# Crystals that contain lead: maximum atomic spin moment and mean nearest-neighbour distance

We calculated the maximum atomic spin moment and mean nearest-neighbour distance of 6 crystals that contain lead. The method was PBEsol, and the program was VASP.

| crystal | structure | max. spin moment of an atom (μB) | mean nearest-neighbour distance (Å) |
|---|---|---|---|
| NbFe6Pb6 | P6/mmm | 2.444 | 2.7489 |
| Fe12SnPbBi2 | P-6m2 | 2.415 | 2.5127 |
| HfRuPb2O6 | I4mm | 1.355 | 2.1130 |
| Mn4Co8Pb3Sb | Pm-3m | 3.386 | 2.5630 |
| Ti2SnPbO6 | Pmm2 | 0.274 | 1.9723 |
| MnCo3Ge3Pb | R3 | 2.229 | 2.3823 |

The maximum atomic spin moment of Mn4Co8Pb3Sb is the largest in this set, at 3.386 μB. At the other end, Ti2SnPbO6 has a maximum atomic spin moment of 0.274 μB. The maximum atomic spin moment generally increases with the mean nearest-neighbour distance. This holds for most, though not necessarily all, of the crystals. The trend does not hold for NbFe6Pb6 and Mn4Co8Pb3Sb. NbFe6Pb6 has a larger mean nearest-neighbour distance than Mn4Co8Pb3Sb (2.7489 Å and 2.5630 Å). Its maximum atomic spin moment of 2.444 μB is still smaller than the 3.386 μB of Mn4Co8Pb3Sb.